Calculated mean nearest-neighbour distance and surface energy for films that contain silicon

This table gives the mean nearest-neighbour distance and surface energy of 12 films that contain silicon. The values are results of calculations with PET-OMat-S in UPET.

\begin{tabular}{lrrrr}
\hline
crystal & crystal structure & film & mean nearest-neighbour distance (Å) & surface energy (J/m²) \\
\hline
TiSiC2(11-20) & P3m1 & 8.1 Å & 1.886 & 1.77 \\
SiSnC2(110) & I-42d & 6.7 Å & 1.909 & 2.19 \\
Si2GeC(11-20) & P3m1 & 7.1 Å & 1.998 & 0.85 \\
CrSi(001) & P2\_13 & 9.1 Å & 2.349 & 2.16 \\
NiPtSi(110) & I-4m2 & 5.9 Å & 2.367 & 1.47 \\
PdPtSi2(100) & Pmn2\_1 & 5.3 Å & 2.412 & 1.29 \\
HfVSi4(010) & Amm2 & 8.9 Å & 2.491 & 1.68 \\
HfPtSi2(010) & Pmn2\_1 & 11.4 Å & 2.523 & 1.60 \\
HfTiSi2(100) & Pmn2\_1 & 3.7 Å & 2.532 & 1.89 \\
WSi2(110) & I4/mmm & 6.8 Å & 2.557 & 2.08 \\
Ta2Si(101) & I4/mcm & 5.8 Å & 2.567 & 2.52 \\
SiSn2Pb(11-20) & R3m & 6.7 Å & 2.746 & 0.51 \\
\hline
\end{tabular}

Here the surface energy does not follow the mean nearest-neighbour distance in any clear way.